The following table gives calculated values for 7 point defects in crystals that contain titanium. The distance to the site's neighbours, density of states near the Fermi level and change in volume per atom were computed with PBE+D3(BJ), and all runs were performed with VASP 6.6.1.

| crystal | crystal structure | defect | mean distance to neighbours (Å) | DOS within 0.4 eV of the Fermi level (states/eV per atom) | change in volume (%) |
|---|---|---|---|---|---|
| TiWTe2S2 | P-6m2 | 25% Cl | 2.46 | 0.434 | −2.64 |
| HfTi4Se5S5 | P3m1 | 20% As | 2.62 | 0.327 | −0.75 |
| TiSnSe4 | P2_1/m | 16.7% In | 2.75 | 0.307 | −0.74 |
| TiS2 | CdI2 type | 16.7% Sc, +3% biaxial strain in the (0001) plane | 2.52 | 0.221 | −0.52 |
| TiMo3Te8 | Pm | 6.25% Bi | 2.89 | 0.484 | 0.32 |
| HfTi4Se10 | P-3m1 | 10% Sb | 2.89 | 0.352 | 0.73 |
| TiSeS | P-3m1 | 25% Bi | 3.02 | 0.361 | 3.46 |

At the upper end of the range, TiSeS with 25% Bi reaches a distance to the site's neighbours of 3.02 Å. At the lower end stands TiWTe2S2 with 25% Cl, with 2.46 Å. On the whole, change in volume per atom and distance to the site's neighbours move in the same direction across the table, although individual crystals depart from this. One departure from the trend concerns TiS2 with 16.7% Sc and HfTi4Se5S5 with 20% As. With a change in volume per atom of −0.52 %, TiS2 with 16.7% Sc lies above HfTi4Se5S5 with 20% As at −0.75 %, but its distance to the site's neighbours, 2.52 Å, is smaller than that of HfTi4Se5S5 with 20% As, 2.62 Å.